# Comparison of maximum atomic spin moment and density of states near the Fermi level across point defects in crystals that contain nickel

For 15 point defects in crystals that contain nickel, the maximum atomic spin moment and density of states near the Fermi level were calculated with r2SCAN+rVV10, using the unnamed plane-wave code, and the results are collected in the following table. All structures used here had been relaxed beforehand, with PBEsol.

```
crystal      crystal structure                                                       defect  max. spin moment of an atom (μB)  DOS within 0.4 eV of the Fermi level (states/eV per atom)
NiCuO4                    Imma                                   Cr-doped, cell of 24 atoms                               0.6                                                        0.3
Mn3Ni2PtSb3               P3m1                             O interstitial, cell of 37 atoms                               3.9                                                        0.3
HfCoNiSi2                I-4m2                                   Cu-doped, cell of 25 atoms                               0.8                                                        0.5
MnNiP                    P-62m                                    C-doped, cell of 27 atoms                               2.7                                                        0.5
MnAl2Ni                 P4/mmm                          Mn-on-Ni antisite, cell of 32 atoms                               2.9                                                        0.5
FeNi                    P4/mmm                          Ni-on-Fe antisite, cell of 32 atoms                               3.0                                                        0.6
ZnFe2Ni3                  Pmmm  Zn-on-Ni antisite (next to 8 Fe and 4 Ni), cell of 36 atoms                               2.9                                                        0.6
MnFeCoNi5               P4/mmm  Co-on-Ni antisite (next to 4 Mn and 8 Ni), cell of 32 atoms                               3.4                                                        0.6
MnNi                    P4/mmm                                   Cu-doped, cell of 36 atoms                               3.3                                                        0.6
FeNi2Ge                 P4/mmm                                                     12.5% Bi                               2.7                                                        0.6
Fe2Ni3Pt3                 Pmm2            Pt-on-Fe antisite (site 2 of 2), cell of 32 atoms                               3.3                                                        0.6
FeNi3                   I4/mmm                                   Au-doped, cell of 32 atoms                               3.1                                                        0.7
Co3Ni4Cu3                 P3m1                                                       25% Pd                               2.0                                                        0.8
Ni2Pt                     Immm                                 Pt vacancy, cell of 26 atoms                               0.9                                                        1.0
CoNiPd                    P3m1                                 Pd vacancy, cell of 26 atoms                               2.1                                                        1.0
```

At one end of the range lies the O interstitial in Mn3Ni2PtSb3, whose maximum atomic spin moment of 3.9 μB is the largest in the table. At the other end lies Cr-doped NiCuO4, with 0.6 μB. For the crystals listed here, the density of states near the Fermi level cannot be predicted from the maximum atomic spin moment in any clear way. The 5 crystals that contain manganese have a mean maximum atomic spin moment of 3.2 μB, whereas the mean for the others is 2.1 μB.